For this exercise we computed the maximum gap near the Fermi level and distance to the site's neighbours of 14 gallium-doped crystals with PBEsol, using the unnamed plane-wave code, and collected the results in the following table.

```
crystal    crystal structure                                                               defect  max. gap near the Fermi level (eV)  mean distance to neighbours (Å)
Zn3CdSO3                  Pm  Ga-doped, +1.5% biaxial strain in the (001) plane, cell of 32 atoms                                 0.2                             2.02
Cd4HgTe5                 I-4                                           Ga-doped, cell of 30 atoms                                 0.2                             2.71
ZnHgS2                P6_3mc                                           Ga-doped, cell of 32 atoms                                 0.2                             2.32
Zn2CdHgS4               P3m1                                           Ga-doped, cell of 32 atoms                                 0.4                             2.39
MnNiF4                  Cmmm                                           Ga-doped, cell of 24 atoms                                 0.8                             1.91
HfSiC2                  P3m1                                           Ga-doped, cell of 72 atoms                                 1.0                             2.11
MgZn3O4                   Pm                                           Ga-doped, cell of 32 atoms                                 1.1                             1.88
In2O3                   R-3c                                           Ga-doped, cell of 30 atoms                                 1.2                             2.05
MgZnO2                  P3m1                                           Ga-doped, cell of 32 atoms                                 1.3                             1.90
ZnGeO3                  Pnma                                           Ga-doped, cell of 40 atoms                                 1.7                             1.98
CdSiSnO5                C2/c                                           Ga-doped, cell of 32 atoms                                 2.1                             1.84
TiZnO3                   R-3                                           Ga-doped, cell of 40 atoms                                 3.0                             2.03
LuScSi2O7                 C2                                           Ga-doped, cell of 44 atoms                                 4.7                             1.82
AlPO4                    I-4                                           Ga-doped, cell of 30 atoms                                 5.5                             1.82
```

Compare Ga-doped CdSiSnO5 and Ga-doped AlPO4: their distance to the site's neighbours is almost the same (1.84 Å and 1.82 Å), but their maximum gap near the Fermi level clearly differs, 2.1 eV against 5.5 eV. There is a general tendency in the table for the maximum gap near the Fermi level to decrease as the distance to the site's neighbours increases. Contrary to this tendency, Ga-doped TiZnO3 has a larger distance to the site's neighbours than Ga-doped MgZn3O4 (2.03 Å against 1.88 Å), while its maximum gap near the Fermi level is larger (3.0 eV against 1.1 eV). Averaged over the 3 crystals that contain mercury, the distance to the site's neighbours comes to 2.47 Å, compared with 1.94 Å for the rest of the table.